# Computed Debye temperature and maximum zone-centre phonon frequency without LO shift of crystals of space group Pm

All 15 crystals of space group Pm in the table were run through MACE with MACE-MPA-0+D3(BJ) to obtain their Debye temperature and maximum zone-centre phonon frequency without LO shift.

```
crystal      elastic Debye temperature (K)  max. phonon at Γ, no LO shift (cm⁻¹)
Bi5Sb3Se12                          153.74                                198.09
ZrHfTi2Se8                          262.53                                235.11
Sc3SbTe4Se2                         209.17                                235.62
Ga4Te2SeS                           222.82                                280.85
Al3SbAs2                            317.47                                352.52
Al2GaBSb4                           262.61                                442.44
Al2Ga6P7N                           410.98                                485.59
MgZn2Sn3O6                          288.71                                524.29
Mg2ZnCdO4                           375.62                                572.32
Mg3Zn4CdO8                          398.19                                589.13
ZrZnAl2N4                           569.45                                727.43
HfZnAl2N4                           523.10                                747.85
ZnIn6SiN8                           373.87                                768.15
Hf3Si3N8                            320.39                                865.33
ZnAl6SiN8                           826.74                                928.48
```

On the whole, maximum zone-centre phonon frequency without LO shift and Debye temperature rise together. Where the maximum zone-centre phonon frequency without LO shift is higher, the Debye temperature is mostly higher too. Not every pair follows the tendency. The maximum zone-centre phonon frequency without LO shift of Hf3Si3N8 is higher than that of Al2Ga6P7N (865.33 cm⁻¹ versus 485.59 cm⁻¹), while its Debye temperature of 320.39 K is lower than the 410.98 K of Al2Ga6P7N. Range of maximum zone-centre phonon frequency without LO shift: from 198.09 cm⁻¹ for Bi5Sb3Se12 up to 928.48 cm⁻¹ for ZnAl6SiN8. Those that contain silicon, 3 in number, average a maximum zone-centre phonon frequency without LO shift of 853.99 cm⁻¹. For the other crystals the mean is 449.27 cm⁻¹.